### Crystals that contain silicon: elastic constant C44, minimum optical phonon frequency and volume per atom

The table covers 15 crystals that contain silicon. Its columns give the elastic constant C44, minimum optical phonon frequency and volume per atom, computed with MACE-MPA-0 in MACE.

| crystal | C44 (GPa) | min. optical phonon at Γ (cm⁻¹) | volume per atom (Å³) |
|---|---|---|---|
| Ni3Si (Cu3Au type) | 131.17 | 166 | 10.77 |
| VCoRuSi6 (I4mm) | 102.94 | 126 | 14.17 |
| Pd3Ir3Si2Ge (P-6) | 86.50 | 70 | 14.50 |
| YNbBe2Si2 (P-3m1) | 135.42 | 155 | 14.91 |
| NbCrSiC (R3m) | 80.40 | 158 | 12.45 |
| Ti3NiSi8 (Pm-3m) | 22.67 | -121 | 16.43 |
| Co5Pd3SiGe3 (P3m1) | 40.30 | 49 | 13.13 |
| Si4SnC5 (P3m1) | 101.80 | 92 | 11.65 |
| MgCu2SiO4 (P-3m1) | 38.01 | 78 | 10.88 |
| ScHfSi (P6_3/mmc) | 70.51 | 106 | 18.54 |
| YAlFe3Si (P6_3/mmc) | 91.20 | 69 | 14.69 |
| Si6SnC (P-42m) | 32.36 | 96 | 18.77 |
| Hf2NbSiC4 (P3m1) | 35.70 | 51 | 14.36 |
| TaIr6SiGe (P-6) | 66.38 | 27 | 14.48 |
| Hf2SiSnO8 (I-4m2) | 28.40 | 57 | 12.28 |

The elastic constant C44 ranges from 22.67 GPa for Ti3NiSi8 to 135.42 GPa for YNbBe2Si2. Compare the elastic constant C44 with the minimum optical phonon frequency. In most cases the crystal whose elastic constant C44 is higher also has the higher minimum optical phonon frequency.

YAlFe3Si is an exception. Its elastic constant C44 is higher than that of Si6SnC (91.20 GPa against 32.36 GPa). Yet its minimum optical phonon frequency is lower: 69 cm⁻¹ against 96 cm⁻¹. Si4SnC5 and NbCrSiC also break the pattern. Si4SnC5 has the higher elastic constant C44, at 101.80 GPa against 80.40 GPa. Yet its minimum optical phonon frequency is lower: 92 cm⁻¹ against 158 cm⁻¹. Split the table in two. The 3 crystals that contain hafnium have a mean elastic constant C44 of 44.87 GPa. The others have a mean of 77.43 GPa. A word on the signs. The table lists imaginary frequencies as negative numbers. Any such value shows that this form of the structure is not stable.